This table holds the formation energy, maximum zone-centre phonon frequency without LO shift and density of 18 crystals that contain antimony. All values were computed in UPET at the PET-OMat-S level.

\begin{tabular}{lrrr}
\hline
crystal & formation energy (eV/atom) & max. phonon at Γ, no LO shift (cm⁻¹) & density (g/cm³) \\
\hline
Ba2BiSbS6 (Fm-3m) & -0.86 & 340.14 & 4.77 \\
LiNd2AgSb4 (P-4m2) & -0.78 & 321.35 & 7.17 \\
ScGeSbS4 (I-4m2) & -0.72 & 240.71 & 3.92 \\
Ta3SbS10 (P4mm) & -0.29 & 496.79 & 3.01 \\
Al2Ga3Sb3P2 (Cm) & -0.25 & 390.11 & 4.41 \\
Ga4BiSbAs2 (Pmm2) & -0.15 & 224.02 & 5.69 \\
KBeSb (P6\_3mc) & -0.13 & 480.79 & 3.01 \\
MnNi2Sb (Heusler) & -0.13 & 195.20 & 8.82 \\
AuGe2SbTe5 (P3m1) & -0.07 & 164.93 & 7.23 \\
InAu2Sb3 (Imm2) & -0.02 & 154.99 & 8.36 \\
CuAuSb (Pmm2) & 0.02 & 161.21 & 11.11 \\
AlGaBi4Sb6 (Pm) & 0.06 & 252.18 & 6.96 \\
GaIn2SbN4 (Cm) & 0.16 & 584.60 & 6.38 \\
Cd3BiSbAs2 (P-6m2) & 0.16 & 223.01 & 5.52 \\
BSbP2 (P-4m2) & 0.17 & 713.64 & 4.42 \\
In2BSb2As (I-4m2) & 0.18 & 459.43 & 5.60 \\
CoAg2Sb (Heusler) & 0.44 & 122.78 & 8.98 \\
B2SbN (P3m1) & 0.77 & 871.14 & 5.44 \\
\hline
\end{tabular}

The density and the maximum zone-centre phonon frequency without LO shift tend to run against each other. A higher density usually comes with a lower maximum zone-centre phonon frequency without LO shift. One case against the tendency: GaIn2SbN4 has a density of 6.38 g/cm³ and ScGeSbS4 one of 3.92 g/cm³, but the maximum zone-centre phonon frequency without LO shift of GaIn2SbN4 (584.60 cm⁻¹) is higher than that of ScGeSbS4 (240.71 cm⁻¹). Taking only the 3 crystals that contain gold, the mean density comes to 8.90 g/cm³, against 5.61 g/cm³ for the remaining ones.